Densities of crystals of two elements

For 14 crystals of two elements, the table gives densities as calculated with revPBE+D3 in VASP. The mean atomic mass needs no calculation beyond the formula.

| crystal | density (g/cm³) | mean atomic mass (u) |
|---|---|---|
| GdB2 (P6/mmm) | 8.3 | 59.6 |
| GaAs (zinc blende) | 5.2 | 72.3 |
| PbSe (rock salt) | 8.0 | 143.1 |
| AlN (rock salt) | 4.1 | 20.5 |
| GaSb (zinc blende) | 5.4 | 95.7 |
| InTe (rock salt) | 6.5 | 121.2 |
| Au2Pb (cubic Laves) | 15.0 | 200.4 |
| ZnS (wurtzite) | 4.2 | 48.7 |
| CaNi2 (cubic Laves) | 6.0 | 52.5 |
| ScF3 (ReO3 type) | 2.5 | 25.5 |
| TaSe2 (CdI2 type) | 8.5 | 113.0 |
| HfC (rock salt) | 12.9 | 95.3 |
| PdBi2 (C2/m) | 11.7 | 174.8 |
| In2Au (antifluorite) | 9.8 | 142.2 |

As a rule, where the mean atomic mass is higher, the density is higher too. One exception is PbSe. Its mean atomic mass is higher than that of HfC, 143.1 u against 95.3 u, but its density is lower, 8.0 g/cm³ against 12.9 g/cm³. Density equals mean atomic mass divided by volume per atom. The atoms of PbSe are heavier than those of HfC, but the volume per atom is larger still (29.88 Å³ against 12.28 Å³), so PbSe is less dense. The density ranges from 2.5 g/cm³ for ScF3 to 15.0 g/cm³ for Au2Pb.